Elastic constant C11 and mean nearest-neighbour distance of crystals that contain arsenic

For 12 crystals that contain arsenic, the elastic constant C11 and mean nearest-neighbour distance were calculated with SevenNet-0 using SevenNet. The results are collected in the following table.

| crystal | structure | C11 (GPa) | mean nearest-neighbour distance (Å) |
|---|---|---|---|
| Ca2Al3As3 | P4mm | 64.5 | 2.7820 |
| Mg8As4BrCl3 | R-3m | 67.3 | 2.7372 |
| Ge3As4 | Fd-3m | 66.1 | 2.5733 |
| KCo2SbAs | I4mm | 71.2 | 2.5520 |
| Al2In3As4P | R3m | 86.4 | 2.5450 |
| ZrHfAsC | P4/mmm | 251.3 | 2.5372 |
| Hf2Ru2AsP | P-6 | 259.1 | 2.5319 |
| AlGa2In2As5 | R3m | 82.8 | 2.5221 |
| GaAlAs2 | I-42d | 92.0 | 2.4810 |
| Y4ZnAs4O | P-43m | 88.6 | 2.3340 |
| InAg5AsO6 | P312 | 162.9 | 2.0819 |
| Li3AsO4 | I4/mmm | 216.9 | 1.9249 |

The data suggest an inverse link between mean nearest-neighbour distance and elastic constant C11, in the sense that a lower elastic constant C11 is mostly found together with a larger mean nearest-neighbour distance. Against this tendency, ZrHfAsC has a larger mean nearest-neighbour distance than Y4ZnAs4O (2.5372 Å and 2.3340 Å) but a higher elastic constant C11 (251.3 GPa and 88.6 GPa).